**Computed density of states near the Fermi level and mean nearest-neighbour distance across crystals that contain antimony**

This table collects 18 crystals that contain antimony. Their density of states near the Fermi level and mean nearest-neighbour distance were calculated with GPAW 26.7.0 at the r2SCAN level. No calculation was needed for the mean atomic mass, because it is set by the formula of each crystal.

| crystal | structure | mean atomic mass (u) | DOS within 0.2 eV of the Fermi level (states/eV per atom) | mean nearest-neighbour distance (Å) |
|---|---|---|---|---|
| Li2AuSb | F-43m | 83 | 0.05 | 2.84 |
| ScSb | rock salt | 83 | 0.14 | 2.94 |
| Zn2CdSb2 | P-3m1 | 97 | 0.23 | 2.79 |
| Zn2SbBr | R-3m | 83 | 0.24 | 2.80 |
| Cu3SbSe4 | I-42m | 79 | 0.24 | 2.43 |
| Ag3Sb | Pmm2 | 111 | 0.27 | 2.92 |
| Cu2AgSb | F-43m | 89 | 0.28 | 2.79 |
| AuSbTeSe | R3m | 131 | 0.31 | 2.89 |
| InCuAu2Sb | P3m1 | 139 | 0.33 | 2.72 |
| NiSb | NiAs type | 90 | 0.45 | 2.58 |
| PtSb | rock salt | 158 | 0.45 | 2.75 |
| AlSb | R-3m | 74 | 0.50 | 3.09 |
| AlSb | rock salt | 74 | 0.52 | 2.86 |
| NbGe2Sb | R3m | 90 | 0.56 | 2.65 |
| GaInSb2 | R-3m | 107 | 0.57 | 2.91 |
| Nb2Cd3Sb4 | P-43m | 112 | 0.75 | 2.74 |
| VGe2Sb | R3m | 79 | 0.76 | 2.59 |
| HfSb | CsCl type | 150 | 1.00 | 3.06 |

Knowing the mean atomic mass of a crystal here tells you little about its density of states near the Fermi level. Among the crystals in the table, HfSb has the highest density of states near the Fermi level at 1.00 states/eV per atom, and Li2AuSb has the lowest at 0.05 states/eV per atom. If you split the table, the 3 crystals that contain gold come to a mean density of states near the Fermi level of 0.23 states/eV per atom, compared with 0.46 states/eV per atom for the rest. With a mean atomic mass of 111 u for Ag3Sb and 112 u for Nb2Cd3Sb4, the two are almost equal in mean atomic mass. Their density of states near the Fermi level values, 0.27 states/eV per atom and 0.75 states/eV per atom, are not.